Table of band gaps for crystals of space group C2/m

This table collects calculated band gaps for 11 crystals of space group C2/m. The method throughout is HSE06, and the program is VASP. The crystal structures were relaxed beforehand with PBE+D3(BJ), a different method from the one used for the values here. Unlike the other columns, the mean atomic mass was not calculated but simply taken from the formula.

| crystal | mean atomic mass (u) | band gap (eV) |
|---|---|---|
| NbCl4 | 46.9 | 2.035 |
| LiBiCl4 | 59.6 | 3.721 |
| NbS2Br2 | 63.4 | 2.311 |
| Sb2S3 | 67.9 | 1.403 |
| Sb2As2Te3S3 | 87.2 | 0.515 |
| Hg6Si2O7 | 91.4 | 2.310 |
| CdPTe3 | 105.2 | 1.013 |
| Sb4Te3Se3 | 110.7 | 0.000 |
| Bi4TeS5 | 112.4 | 1.185 |
| MgHgTe10 | 125.1 | 0.000 |
| Bi2TeSe2 | 140.7 | 0.489 |

For the 6 crystals that contain tellurium, the mean band gap comes to 0.534 eV. The remaining crystals give a mean of 2.356 eV. The band gap and the mean atomic mass tend to run in opposite directions here. Where the band gap is larger, the mean atomic mass is mostly lower. Compare NbS2Br2 with NbCl4: the band gap of NbS2Br2 is larger (2.311 eV against 2.035 eV), while its mean atomic mass is higher (63.4 u against 46.9 u). This runs against the tendency.